I calculated the substitution energy and density of states near the Fermi level of 12 lead-doped crystals with PBE, using GPAW, and collect the results in the table below.

```
crystal   crystal structure                      defect  substitution energy (eV)  DOS within 0.4 eV of the Fermi level (states/eV per atom)
LiPd3            Cu3Au type  Pb-doped, cell of 32 atoms                       0.4                                                        0.9
InTl                   R-3m  Pb-doped, cell of 32 atoms                      -0.1                                                        0.6
GaCuTe2                R-3m  Pb-doped, cell of 28 atoms                      -0.1                                                        0.5
AuSb2                  Pa-3  Pb-doped, cell of 24 atoms                       0.1                                                        0.4
CaAl2Si2              P-3m1  Pb-doped, cell of 30 atoms                       1.5                                                        0.2
ZrNbC2               P4/mmm  Pb-doped, cell of 32 atoms                       8.1                                                        0.3
InBi                 P4/nmm  Pb-doped, cell of 32 atoms                       0.1                                                        0.4
Ti2SnC             P6_3/mmc  Pb-doped, cell of 32 atoms                       0.6                                                        0.5
AlGa                   Aem2  Pb-doped, cell of 32 atoms                       0.6                                                        0.3
Li2PtSb               F-43m  Pb-doped, cell of 32 atoms                       0.8                                                        0.3
Al                 P6_3/mmc  Pb-doped, cell of 36 atoms                       1.5                                                        0.4
ZnAl                   R-3m  Pb-doped, cell of 32 atoms                       1.2                                                        0.3
```

On the whole, the density of states near the Fermi level falls as the substitution energy rises: where the substitution energy is higher, the density of states near the Fermi level is mostly lower. The trend breaks down for Pb-doped Al relative to Pb-doped AlGa. Its substitution energy is higher, at 1.5 eV against 0.6 eV, but its density of states near the Fermi level is higher, at 0.4 states/eV per atom against 0.3 states/eV per atom.

All defects are neutral, and their energies refer to atoms exchanged with the pure elements.